The following table gives calculated mean nearest-neighbour distance and surface energy for 17 films that contain oxygen. The calculations used MACE-MPA-0 as implemented in MACE.

| crystal | crystal structure | film | mean nearest-neighbour distance (Å) | surface energy (J/m²) |
|---|---|---|---|---|
| TiAlO3(11-20) | R3c | 4.9 Å | 1.84 | 1.10 |
| CuO(10-10) | wurtzite | 8.0 Å | 1.89 | 0.49 |
| SiGeN2O(001) | P2_1 | 4.8 Å | 1.71 | 1.36 |
| NbO(110) | Pm-3m | 9.9 Å | 2.04 | 2.09 |
| HfSiO(100) | P4/nmm | 6.5 Å | 2.21 | 1.11 |
| Rh2O3(0001) | R-3c | 9.3 Å | 1.97 | 0.80 |
| MgZnO2(010) | Cm | 4.9 Å | 1.93 | 1.18 |
| Li2NbBiO6(11-20) | R-3 | 7.9 Å | 1.97 | 0.72 |
| HfO2(100) | P4_2/mnm | 7.3 Å | 2.02 | 1.13 |
| GeO2(001) | Pa-3 | 9.5 Å | 1.82 | 1.02 |
| ZrHfO4(100) | Cmmm | 13.7 Å | 2.04 | 0.80 |
| IrO2(100) | rutile | 9.1 Å | 1.97 | 1.73 |
| TiO2(001) | Pbcn | 12.2 Å | 1.85 | 0.84 |
| Ta2O5(001) | C2/m | 10.3 Å | 1.91 | 0.84 |
| In2O3(0001) | P3_121 | 7.4 Å | 2.09 | 1.16 |
| ZrTiO4(100) | Pmn2_1 | 7.9 Å | 1.87 | 0.49 |
| Mg2SO(110) | P4/mmm | 19.4 Å | 2.23 | −0.44 |

Of all entries, the highest surface energy belongs to NbO(110) (2.09 J/m²) and the lowest surface energy to Mg2SO(110) (−0.44 J/m²). No consistent trend connects the surface energy with the mean nearest-neighbour distance in this table. A close match in surface energy between TiAlO3(11-20) (1.10 J/m²) and HfSiO(100) (1.11 J/m²) does not extend to the mean nearest-neighbour distance, which is 1.84 Å and 2.21 Å respectively.